## A computational survey of effective hole mass, band gap and formation energy in crystals that contain sulfur

This table collects PBEsol results for the effective hole mass, band gap and formation energy of 10 crystals that contain sulfur. I performed the calculations with VASP. The column of mean atomic masses reflects only the composition given by each formula, not the calculations. As is usual for PBEsol, the band gaps reported here are likely smaller than the measured values.

| crystal | structure | mean atomic mass (u) | hole mass (mₑ) | band gap (eV) | formation energy (eV/atom) |
|---|---|---|---|---|---|
| Mg2Pb4TeSe4S | Amm2 | 112.7 | 0.178 | 0.526 | -0.663 |
| Rb2Pt3Se2S2 | Cmmm | 108.7 | 0.909 | 1.111 | -0.691 |
| ZnCd3SeS3 | Cm | 72.2 | 0.293 | 0.965 | -0.627 |
| Zn3HgS4 | P6_3mc | 65.6 | 0.342 | 1.260 | -0.642 |
| Ta3VS10 | Pm | 65.3 | 1.531 | 0.506 | -0.620 |
| Lu2VAsS8 | I-4m2 | 61.0 | 1.128 | 0.670 | -0.973 |
| FeSeS | P2/m | 55.6 | 0.688 | 0.403 | -0.541 |
| MgAg2GeS4 | Ama2 | 55.1 | 0.361 | 0.647 | -0.533 |
| Sc2GaInS6 | Cm | 46.7 | 0.664 | 1.402 | -1.224 |
| Mg2GaCuS4 | I-42m | 38.8 | 0.783 | 1.612 | -0.993 |

Crystals with a higher formation energy tend to have a smaller band gap. Compare Zn3HgS4 and Lu2VAsS8. The formation energy of Zn3HgS4 is higher (-0.642 eV/atom against -0.973 eV/atom), but its band gap is larger (1.260 eV against 0.670 eV), contrary to the tendency. In terms of band gap, Mg2GaCuS4 (1.612 eV) and FeSeS (0.403 eV) mark the two ends of the set.